Calculated values of elastic constant C13, mean nearest-neighbour distance and elastic constant C12 follow for 9 crystals that contain oxygen. Method: MACE-MPA-0. Program: MACE 0.3.16.

| crystal | C13 (GPa) | mean nearest-neighbour distance (Å) | C12 (GPa) |
|---|---|---|---|
| NaLiSn4O6 (P-3m1) | 6 | 2.25 | 61.5 |
| Ca2Zn3O5 (R3m) | 62 | 2.05 | 77.1 |
| AlAu2BiO4 (P-3m1) | 92 | 2.09 | 86.1 |
| BaSrO4 (I422) | 34 | 1.93 | 102.1 |
| HgGeO3 (R-3c) | 90 | 2.03 | 131.3 |
| AlIn3O6 (R3) | 101 | 2.01 | 138.8 |
| Ti2MnPbO6 (P4/mmm) | 116 | 2.11 | 144.2 |
| AlCuSn2O6 (R3) | 99 | 2.00 | 151.8 |
| La2MoN2O2 (P-6m2) | 62 | 2.29 | 162.4 |

No clear link between the mean nearest-neighbour distance and the elastic constant C13 appears in these results. La2MoN2O2 has the largest mean nearest-neighbour distance in the table, at 2.29 Å. BaSrO4 has the smallest, at 1.93 Å.